Here is what I got for 17 crystals of space group P-3m1 that contain sulfur. The table lists their elastic constant C33 and longitudinal speed of sound, all calculated with MACE-MPA-0 in MACE.

```
crystal      C33 (GPa)  longitudinal speed of sound (km/s)
Pb3SeS2             68                                 3.2
CdPb2S3             84                                 3.5
Lu3Sb2S            113                                 3.8
K2BaS2              35                                 3.8
Cd3Se2S             97                                 3.9
Sn6SeS5             72                                 4.0
Cd3SeS2            103                                 4.1
Mg2Cd4Se3S3        104                                 4.3
Ba3CaRu2S9          78                                 4.3
GeSn2S3             88                                 4.4
Y3Sb2S              96                                 4.5
CoNiS2             214                                 4.9
MgCdS2             168                                 5.0
Sr3SO2             116                                 5.2
Zr2HfS6            138                                 5.4
Al2GaInS6          161                                 6.0
Nb3CS2             258                                 6.1
```

The elastic constant C33 ranges from 35 GPa for K2BaS2 up to 258 GPa for Nb3CS2. In general, the longitudinal speed of sound and the elastic constant C33 go up together here. Where the longitudinal speed of sound is higher, the elastic constant C33 tends to be higher too. It doesn't hold for every pair. For Ba3CaRu2S9 I get a longitudinal speed of sound of 4.3 km/s and an elastic constant C33 of 78 GPa, for Lu3Sb2S a longitudinal speed of sound of 3.8 km/s and an elastic constant C33 of 113 GPa, so Ba3CaRu2S9 has the higher longitudinal speed of sound but its elastic constant C33 is lower. I find almost equal longitudinal speed of sound values for Al2GaInS6 and Nb3CS2, 6.0 km/s and 6.1 km/s, but a clear gap in the elastic constant C33, 161 GPa against 258 GPa.

As a caveat, this kind of calculation can't tell which of these crystals can be made, and a few exist only on paper.